## Minimum direct gap and mean nearest-neighbour distance of crystals that contain mercury

The calculations used optB88-vdW in CP2K and cover 12 crystals that contain mercury. For each, the table gives the minimum direct gap and mean nearest-neighbour distance.

<table>
<tr><th>crystal</th><th>structure</th><th>minimum direct gap (eV)</th><th>mean nearest-neighbour distance (Å)</th></tr>
<tr><td>Zn3HgTe4</td><td>P3m1</td><td>0.20</td><td>2.718</td></tr>
<tr><td>ZnHgPb6Te8</td><td>P2/m</td><td>0.44</td><td>2.996</td></tr>
<tr><td>ZnHgSn2O4</td><td>P4mm</td><td>0.45</td><td>2.190</td></tr>
<tr><td>HgTe</td><td>P3_221</td><td>0.54</td><td>2.807</td></tr>
<tr><td>Zn3HgSeS3</td><td>P3m1</td><td>0.56</td><td>2.410</td></tr>
<tr><td>ZnHgSn2O6</td><td>R3</td><td>0.61</td><td>2.095</td></tr>
<tr><td>ZnHgPb6Se8</td><td>P2/m</td><td>0.64</td><td>2.813</td></tr>
<tr><td>HgF2</td><td>fluorite</td><td>0.91</td><td>2.437</td></tr>
<tr><td>ZnHgPb6S8</td><td>P2/m</td><td>0.94</td><td>2.690</td></tr>
<tr><td>HgPI2N</td><td>Amm2</td><td>1.25</td><td>2.262</td></tr>
<tr><td>CsHgF3</td><td>cubic perovskite</td><td>2.57</td><td>2.515</td></tr>
<tr><td>HgCl</td><td>I4/mmm</td><td>2.59</td><td>2.522</td></tr>
</table>

In this table, the minimum direct gap and the mean nearest-neighbour distance show no clear relation. Along ZnHgPb6S8 2.690 Å, ZnHgPb6Se8 2.813 Å, ZnHgPb6Te8 2.996 Å, where only one element changes down a group, each step raises the mean nearest-neighbour distance. ZnHgPb6Te8 shows the largest mean nearest-neighbour distance, 2.996 Å. At the other end, ZnHgSn2O6 has the smallest mean nearest-neighbour distance, 2.095 Å.